# Point defects in crystals that contain antimony and their calculated outward shift of the neighbours and defect formation energy

The table lists the outward shift of the neighbours and defect formation energy of 9 point defects in crystals that contain antimony, calculated with PBE+D3(BJ) in Quantum ESPRESSO.

```
crystal     crystal structure                                             defect  mean outward shift of neighbours (Å)  defect formation energy (eV)
LiSbBr4                  R-3m        Br vacancy (next to 3 Li), cell of 23 atoms                                 0.355                          -2.2
BiSb3Te6                  R3m  Bi-on-Sb antisite (site 1 of 3), cell of 30 atoms                                 0.052                          -0.3
In2BiSb                  P4mm                In-on-Sb antisite, cell of 32 atoms                                -0.095                           0.4
AlCuSb2Te5               P3m1         Sb vacancy (site 1 of 2), cell of 35 atoms                                -0.092                           0.7
Bi3SbTe6                  R3m  Bi-on-Te antisite (site 4 of 6), cell of 30 atoms                                -0.065                           0.7
Sb2Se3                   R-3m  Sb-on-Se antisite (6-fold site), cell of 35 atoms                                 0.022                           2.0
Bi2SbTe3                 P3m1         Bi vacancy (site 2 of 4), cell of 35 atoms                                -0.070                           2.1
BiSbTe3                  R-3m                       Bi vacancy, cell of 29 atoms                                -0.011                           2.3
SbOF                     Pnma                       Sb vacancy, cell of 23 atoms                                 0.258                           5.5
```

No clear relation between outward shift of the neighbours and defect formation energy is apparent in this table. The defect formation energy ranges from -2.2 eV for the Br vacancy in LiSbBr4 to 5.5 eV for the Sb vacancy in SbOF.